Calculated minimum direct gaps are given here for 9 crystals that contain magnesium. The method is TASK, and the program is GPAW. Before these calculations, all structures were relaxed with r2SCAN. No calculation enters the mean atomic mass. It is fixed by the composition.

```
crystal      structure  mean atomic mass (u)  minimum direct gap (eV)
MgO          NiAs type                    20                     7.20
Mg5ZnO6         P4/mmm                    24                     5.73
MgS           P4_2/mnm                    28                     6.04
Mg3ZnSn2O8        R-3m                    36                     2.75
K2Mg2SbP          P4mm                    47                     2.84
Mg2InAgS4        I-42m                    50                     3.19
MgWS4             P2/c                    56                     0.38
MgTe          wurtzite                    76                     4.88
Ca2Mg4Bi3As       P3m1                    88                     2.17
```

A larger minimum direct gap mostly goes with a lower mean atomic mass. This is a tendency, not a strict rule. Compare MgTe with Mg3ZnSn2O8. The minimum direct gap of MgTe is larger: 4.88 eV against 2.75 eV. The mean atomic mass of MgTe is higher: 76 u against 36 u. The 3 crystals that contain oxygen have a mean minimum direct gap of 5.23 eV. For the others the mean is 3.25 eV. The minimum direct gap ranges from 0.38 eV for MgWS4 to 7.20 eV for MgO.